Listed below are 14 crystals that contain lanthanum together with their net spin moment per atom and density of states near the Fermi level. Each value is the result of a PBE calculation performed in GPAW 26.7.0. Prior to these calculations, all structures were relaxed with PBEsol.

```
crystal             net moment per atom (μB)  DOS within 0.2 eV of the Fermi level (states/eV per atom)
LaCoPtSi2 (I-4m2)                       0.20                                                      0.549
La2TiGaO6 (P4/mmm)                      0.06                                                      0.335
LaCo5 (P6/mmm)                          1.12                                                      1.549
La2InRuO6 (I4/m)                        0.10                                                      0.549
LaScFe4 (F-43m)                         1.13                                                      1.100
La2AlRuO6 (P4/mmm)                      0.00                                                      0.355
LaCoP3 (C2/m)                           0.11                                                      0.574
La2AlRuO6 (I4/m)                        0.10                                                      0.431
La2MnFeO6 (R-3)                         0.10                                                      0.291
La2TiMnS6 (Fm-3m)                       0.27                                                      0.433
LaCoCuSi2 (I-4m2)                       0.14                                                      0.694
La2GaRuO6 (P4/mmm)                      0.07                                                      0.306
LaMnAl2 (P4/mmm)                        0.33                                                      0.879
LaMnGa2 (P4/mmm)                        0.77                                                      0.814
```

The highest density of states near the Fermi level in the table belongs to LaCo5 (1.549 states/eV per atom), the lowest to La2MnFeO6 (0.291 states/eV per atom). In general, the density of states near the Fermi level is higher where the net spin moment per atom is larger, with some exceptions. The tendency does not hold for La2MnFeO6 and La2AlRuO6 (P4/mmm): with 0.10 μB the net spin moment per atom of La2MnFeO6 is larger than the 0.00 μB of La2AlRuO6 (P4/mmm), while the density of states near the Fermi level of La2MnFeO6, 0.291 states/eV per atom, is lower than that of La2AlRuO6 (P4/mmm), 0.355 states/eV per atom. The tendency likewise fails for La2TiMnS6 relative to LaCoP3. With values of 0.27 μB and 0.11 μB, the net spin moment per atom of La2TiMnS6 is larger, whereas its density of states near the Fermi level (0.433 states/eV per atom) is lower than that of LaCoP3 (0.574 states/eV per atom). The 6 crystals that contain oxygen have a mean density of states near the Fermi level of 0.378 states/eV per atom, compared with 0.824 states/eV per atom for the remaining ones.